For 11 crystals that contain oxygen I computed the minimum direct gap and mean nearest-neighbour distance using rVV10+U as implemented in the unnamed plane-wave code. The values are collected below.

| crystal | structure | minimum direct gap (eV) | mean nearest-neighbour distance (Å) |
|---|---|---|---|
| KLaHf2O6 | Amm2 | 3.7 | 2.2136 |
| Hf3TiO8 | I-42m | 3.7 | 1.9974 |
| BaSrZrHfO6 | Pmmm | 3.5 | 2.2686 |
| KLaZr2O6 | Amm2 | 3.4 | 2.2136 |
| BaSrZrSnO6 | Pmmm | 3.3 | 2.2556 |
| YScAl2O6 | I-42m | 2.9 | 1.9582 |
| HfTiPb2O6 | Pmm2 | 2.7 | 2.0706 |
| BaSrZrTiO6 | Pmmm | 2.6 | 2.1889 |
| KLaTi2O6 | Amm2 | 2.6 | 2.1236 |
| BaSrZrPbO6 | Pmmm | 1.7 | 2.2813 |
| KLaSn2O6 | P4/mmm | 1.6 | 2.2151 |

The largest mean nearest-neighbour distance here belongs to BaSrZrPbO6, at 2.2813 Å. At the other end is YScAl2O6, with 1.9582 Å. There is no clear tendency linking the mean nearest-neighbour distance to the minimum direct gap among these crystals.

These results say nothing about whether each crystal can actually be made, and some exist only on paper.